Minimum direct gap and mean nearest-neighbour distance in crystals that contain arsenic, calculated values

The minimum direct gap and mean nearest-neighbour distance shown for these 17 crystals that contain arsenic come from PBE calculations run in Quantum ESPRESSO 7.5. The mean atomic mass is not a calculated result but follows from the formula.

```
crystal            minimum direct gap (eV)  mean nearest-neighbour distance (Å)  mean atomic mass (u)
Na2AsH2Cl (Pm)                       0.387                               2.1559                  26.4
Al3BAs2P2 (Pmm2)                     0.704                               2.2999                  37.9
Si2As2O (Cmc2_1)                     1.427                               1.9555                  44.4
Al3GaAs2P2 (Fmm2)                    1.499                               2.4178                  45.3
AlBAs2 (R3m)                         0.456                               2.1997                  46.9
TlAsF6 (R-3)                         4.513                               1.9317                  49.2
Au2AsPO8 (C2)                        1.729                               1.7111                  52.3
Ga5AsP4 (I-4m2)                      1.238                               2.3961                  54.7
Zn2Ge2AsP3 (C2)                      0.868                               2.3769                  55.5
Ga4AsP3 (P3m1)                       0.909                               2.4009                  55.8
Ga3InAsP3 (Amm2)                     0.686                               2.4156                  61.5
AlInAsP (Pmm2)                       0.877                               2.4766                  61.9
Ca4AsPI2 (C2/m)                      1.673                               3.0003                  65.0
Ga3AlAs4 (P-43m)                     0.528                               2.4830                  67.0
InHgAsS3 (Cc)                        0.951                               2.4298                  81.1
La2AsN (P3m1)                        1.317                               2.5556                  91.7
Tl3AsSe3 (R3m)                       0.846                               2.7579                 132.1
```

At 3.0003 Å, the mean nearest-neighbour distance of Ca4AsPI2 is the largest in the table. That of Au2AsPO8, at 1.7111 Å, is the smallest. Crystals with a larger mean nearest-neighbour distance tend to have a higher mean atomic mass, though not in every case. Compared with Au2AsPO8, Al3BAs2P2 has the larger mean nearest-neighbour distance (2.2999 Å against 1.7111 Å) and still the lower mean atomic mass (37.9 u against 52.3 u).